Films with (11-20) faces: work function and density of states near the Fermi level

The work function and density of states near the Fermi level in the following table were computed in SIESTA 5.4.2 with PBEsol, for 9 films with (11-20) faces. These values were computed on structures that had already been relaxed with r2SCAN.

```
crystal            crystal structure   film  work function (eV)  DOS within 0.2 eV of the Fermi level (states/eV per atom)
V2SiC(11-20)                    R-3m  5.7 Å               3.787                                                      0.820
NbVC(11-20)                     P3m1  7.5 Å               2.988                                                      0.770
VGe2(11-20)                   P6_222  6.3 Å               4.077                                                      0.634
La2CoCuO6(11-20)                 R-3  8.2 Å               5.190                                                      0.626
TiV2C2(11-20)                   R-3m  5.9 Å               3.374                                                      0.610
ScIn3C3(11-20)                 P-6m2  3.8 Å               3.800                                                      0.522
Al6Ni2CuPt(11-20)               P3m1  8.2 Å               4.596                                                      0.390
Ba2N(11-20)                     R-3m  7.8 Å               0.392                                                      0.298
Si5C3(11-20)                    P3m1  4.8 Å               4.550                                                      0.122
```

In this table, the density of states near the Fermi level and the work function are not related in any clear way. Taking the 4 crystals that contain vanadium on their own, their density of states near the Fermi level averages 0.709 states/eV per atom, against 0.392 states/eV per atom for the rest. The lowest density of states near the Fermi level belongs to Si5C3(11-20), at 0.122 states/eV per atom. The highest belongs to V2SiC(11-20), at 0.820 states/eV per atom.